Crystals of space group Imm2 that contain arsenic: minimum direct gap, lattice parameter a and formation energy

Here we compare minimum direct gap, lattice parameter a and formation energy for 9 crystals of space group Imm2 that contain arsenic. The values come from calculations with LDA, run in CP2K. Mean atomic mass needs no calculation. The formula alone gives it.

\begin{tabular}{lrrrr}
\hline
crystal & minimum direct gap (eV) & a (Å) & formation energy (eV/atom) & mean atomic mass (u) \\
\hline
In5AsP4 & 0.28 & 4.161 & -0.22 & 77.3 \\
AlGaInAs3 & 0.47 & 4.069 & -0.33 & 72.7 \\
AlB3As4 & 0.70 & 3.480 & 0.55 & 44.9 \\
AlGa2As3 & 0.93 & 3.983 & -0.38 & 65.2 \\
AlIn2AsP2 & 0.98 & 4.082 & -0.34 & 65.6 \\
Sc2Al2GaAs5 & 1.00 & 4.026 & -0.57 & 58.8 \\
Al5SbAs2P2 & 1.04 & 3.995 & -0.46 & 46.8 \\
Ga5AsP4 & 1.42 & 3.853 & -0.40 & 54.7 \\
Al3As2P & 1.58 & 3.936 & -0.54 & 43.6 \\
\hline
\end{tabular}

In5AsP4 has the largest lattice parameter a in the table, at 4.161 Å. AlB3As4 has the smallest lattice parameter a, at 3.480 Å. Lattice parameter a and mean atomic mass tend to move together. Where the lattice parameter a is larger, the mean atomic mass is mostly higher. AlIn2AsP2 goes against this. Its lattice parameter a is larger than that of AlGaInAs3, 4.082 Å against 4.069 Å. Yet its mean atomic mass is lower: 65.6 u against 72.7 u. Split the table in two. The 3 crystals that contain indium average 4.104 Å in lattice parameter a, the others 3.879 Å.